**Calculated surface energy, mean nearest-neighbour distance, work function and density of states near the Fermi level for films with (100) faces**

Calculations with PBEsol in VASP supplied the surface energy, mean nearest-neighbour distance, work function and density of states near the Fermi level shown for the 8 films with (100) faces in this table.

| crystal | crystal structure | film | surface energy (J/m²) | mean nearest-neighbour distance (Å) | work function (eV) | DOS within 0.2 eV of the Fermi level (states/eV per atom) |
|---|---|---|---|---|---|---|
| CuPt(100) | C2/m | 6.6 Å | 2.14 | 2.54 | 4.8 | 0.91 |
| TaW(100) | C2/m | 16.0 Å | 3.74 | 2.71 | 4.1 | 0.82 |
| TaNbN(100) | P4/nmm | 6.2 Å | 2.68 | 2.10 | 3.7 | 0.81 |
| CoCuO4(100) | Cmmm | 6.0 Å | 0.93 | 1.80 | 7.6 | 0.78 |
| RuPb2(100) | rutile | 10.1 Å | 1.04 | 2.66 | 4.0 | 0.70 |
| CoNiB2(100) | C2/m | 10.8 Å | 2.47 | 1.93 | 5.2 | 0.55 |
| NiPt2Te3(100) | C2/m | 8.3 Å | 0.64 | 2.51 | 4.8 | 0.55 |
| Sb2PClO(100) | P4/nmm | 5.8 Å | 0.44 | 2.41 | 4.3 | 0.19 |

No crystal here exceeds TaW(100) in surface energy, and none falls below Sb2PClO(100), whose value of 0.44 J/m² compares with 3.74 J/m² for TaW(100). Sorting the table by surface energy shows the density of states near the Fermi level changing in the same direction in most cases, if not in all. Compare CoNiB2(100) with CoCuO4(100). The former has the higher surface energy, 2.47 J/m² against 0.93 J/m², but its density of states near the Fermi level is lower, 0.55 states/eV per atom against 0.78 states/eV per atom.